Films with (111) faces: calculated work function and density of states near the Fermi level

We have now completed MS2 calculations in GPAW for 8 films with (111) faces, and the table below gives the resulting work function and density of states near the Fermi level for each of them. Before these calculations, the crystal structures had been relaxed with PBE.

```
crystal       crystal structure                     film  work function (eV)  DOS within 0.2 eV of the Fermi level (states/eV per atom)
PtSn2(111)             fluorite                   15.1 Å               4.223                                                       0.46
Ti2H3Br(111)                  –  10 Å, Br at the surface               3.369                                                       0.41
AuMo6(111)                    –  13 Å, Au at the surface               4.737                                                       0.66
CoRh(111)                     –   8 Å, Rh at the surface               5.190                                                       0.90
Pd(111)                     fcc                   13.7 Å               5.273                                                       2.09
TiH2(111)                     –   10 Å, H at the surface               3.988                                                       0.59
Mo(111)                       –  13 Å, Mo at the surface               4.051                                                       0.81
Co(111)                       –   8 Å, Co at the surface               4.932                                                       0.85
```

In most cases, the crystals whose density of states near the Fermi level is higher are also those whose work function is larger. The comparison between TiH2(111) and PtSn2(111) runs the other way. Although the density of states near the Fermi level of TiH2(111) is higher, at 0.59 states/eV per atom against 0.46 states/eV per atom, its work function is smaller, at 3.988 eV against 4.223 eV. Of all the entries, Pd(111) shows the largest work function, namely 5.273 eV, and Ti2H3Br(111) the smallest, namely 3.369 eV.